Listed here are minimum direct gaps for 13 crystals that contain germanium. The values were obtained from calculations with LDA in CP2K. Before these calculations, the structures were relaxed with rev-vdW-DF2. The mean atomic mass was obtained from the formula, not from the calculations.

\begin{tabular}{lrrr}
\hline
crystal & structure & mean atomic mass (u) & minimum direct gap (eV) \\
\hline
GeO & Cmc2\_1 & 44.31 & 2.1 \\
GeBi3SbTe7 & P3m1 & 142.88 & 0.3 \\
Mg2CdGeO4 & Cm & 37.21 & 1.1 \\
Zn3GeO4 & R3m & 41.60 & 0.7 \\
GeSnSe2 & Pmc2\_1 & 87.32 & 0.8 \\
Ge4Te2SeS & Pm & 82.09 & 0.5 \\
ZnGeSn2O4 & P4mm & 54.93 & 1.7 \\
Ge4SnTe2S3 & R3m & 76.06 & 0.4 \\
Ge4TeSe2S & Pm & 76.02 & 0.7 \\
GeBi2Sb2Te7 & P3m1 & 135.61 & 0.2 \\
Ge4Se3S & Pmc2\_1 & 69.94 & 0.9 \\
ScGe2SbS5 & P3m1 & 52.48 & 0.8 \\
GeSnO2 & Pmm2 & 55.83 & 0.7 \\
\hline
\end{tabular}

Of the listed crystals, GeO has the largest minimum direct gap, at 2.1 eV, and GeBi2Sb2Te7 the smallest, at 0.2 eV. In general, the minimum direct gap is smaller where the mean atomic mass is higher. An exception is seen for Ge4Se3S and Zn3GeO4: Ge4Se3S has the higher mean atomic mass of the two (69.94 u against 41.60 u), yet its minimum direct gap is larger (0.9 eV against 0.7 eV). Averaged over the 5 crystals that contain oxygen, the minimum direct gap is 1.3 eV. The remaining crystals average 0.6 eV.